## Rhenium-doped crystals compared by gap between filled and empty levels and distance to the site's neighbours

The table lists the gap between filled and empty levels and distance to the site's neighbours of 15 rhenium-doped crystals, calculated with HSE06 in the unnamed plane-wave code.

| crystal | crystal structure | defect | gap between filled and empty levels (eV) | mean distance to neighbours (Å) |
|---|---|---|---|---|
| SnS2 | Fd-3m | Re-doped, cell of 24 atoms | 1.16 | 2.426 |
| SiO2 | P4_2/mnm | Re-doped, cell of 48 atoms | 1.92 | 1.939 |
| InP | wurtzite | Re-doped, cell of 36 atoms | 0.96 | 2.322 |
| Si3N4 | P31c | Re-doped, cell of 28 atoms | 1.76 | 1.948 |
| InCuSe2 | I-42d | Re-doped, cell of 32 atoms | 0.59 | 2.414 |
| SrTiO3 | I4/mcm | Re-doped, cell of 40 atoms | 1.43 | 1.984 |
| HfO2 | P4_2/nmc | Re-doped, cell of 48 atoms | 1.92 | 1.996 |
| ScTaO4 | P2/c | Re-doped, cell of 24 atoms | 1.80 | 1.968 |
| SnS | Pnma | Re-doped, cell of 32 atoms | 0.51 | 2.378 |
| GeTe | R3m | Re-doped, cell of 54 atoms | 0.51 | 2.775 |
| ZrO2 | P4_2/nmc | Re-doped, cell of 48 atoms | 1.86 | 1.990 |
| TaNO | C2/m | Re-doped, cell of 36 atoms | 1.30 | 2.019 |
| Ta3N5 | Cmcm | Re-doped, cell of 48 atoms | 1.10 | 2.065 |
| SiC | P6_3mc | Re-doped, cell of 32 atoms | 0.00 | 1.990 |
| Cu2ZnSnSe4 | I-42m | Re-doped, cell of 40 atoms | 0.66 | 2.386 |

Where the gap between filled and empty levels is larger, the distance to the site's neighbours is mostly smaller. Re-doped SnS2 and Re-doped SiC go against this: Re-doped SnS2 has the larger gap between filled and empty levels (1.16 eV against 0.00 eV), yet its distance to the site's neighbours is larger (2.426 Å against 1.990 Å). Averaged over the 6 crystals that contain oxygen, the distance to the site's neighbours is 1.983 Å, against 2.300 Å for the rest. At 2.775 Å, the distance to the site's neighbours of Re-doped GeTe is the largest in the table. That of Re-doped SiO2, 1.939 Å, is the smallest.